For 11 films with (110) faces that contain oxygen, we calculated mean nearest-neighbour distance and band gap with r2SCAN+D3(BJ)-ATM in the unnamed code. The results are in the table.

| crystal | crystal structure | film | mean nearest-neighbour distance (Å) | band gap (eV) |
|---|---|---|---|---|
| K2O(110) | antifluorite | 6.7 Å | 2.6675 | 1.32 |
| Bi2SeO6(110) | Ccce | 10.7 Å | 1.8861 | 3.20 |
| ThSiO4(110) | I4_1/amd | 5.0 Å | 1.7523 | 4.37 |
| Mg3Zn2O5(110) | I4/mmm | 4.2 Å | 2.0963 | 2.73 |
| HfSiO4(110) | I4_1/amd | 9.3 Å | 1.7099 | 5.08 |
| SnO2(110) | Pbcn | 3.7 Å | 1.9699 | 2.28 |
| IrO2(110) | Pa-3 | 5.2 Å | 1.9202 | 0.00 |
| ZrO2(110) | P2_1/c | 7.3 Å | 2.0234 | 4.29 |
| GeO2(110) | rutile | 15.7 Å | 1.8486 | 2.23 |
| VO2(110) | P4_2/mnm | 9.6 Å | 1.8449 | 0.00 |
| BSbO4(110) | I4_1/amd | 6.7 Å | 1.5901 | 2.10 |

Knowing the band gap of a crystal here does not tell much about its mean nearest-neighbour distance.